Properties of crystals of space group P4mm that contain oxygen: band gaps

Listed here are 6 crystals of space group P4mm that contain oxygen with their band gaps. The values were calculated with LDA+U, using SIESTA 5.4.2. The calculations start from structures relaxed beforehand with r2SCAN. The column of mean atomic mass is fixed by the formula of each crystal and is not a computed result.

| crystal | mean atomic mass (u) | band gap (eV) |
|---|---|---|
| ZrTiPb2O6 | 64.9 | 2.350 |
| Ba2HfTiO6 | 59.7 | 2.674 |
| Sr2HfTiO6 | 49.8 | 2.797 |
| MgSnO3 | 38.2 | 1.201 |
| MgZrO3 | 32.7 | 2.328 |
| MgTiO3 | 24.0 | 3.203 |

The band gap and the mean atomic mass show no clear relation in this table. Of the crystals listed, MgTiO3 has the largest band gap, at 3.203 eV, and MgSnO3 the smallest, at 1.201 eV. Close agreement in band gap between ZrTiPb2O6 and MgZrO3 (2.350 eV against 2.328 eV) is not matched in mean atomic mass, where the values are 64.9 u and 32.7 u.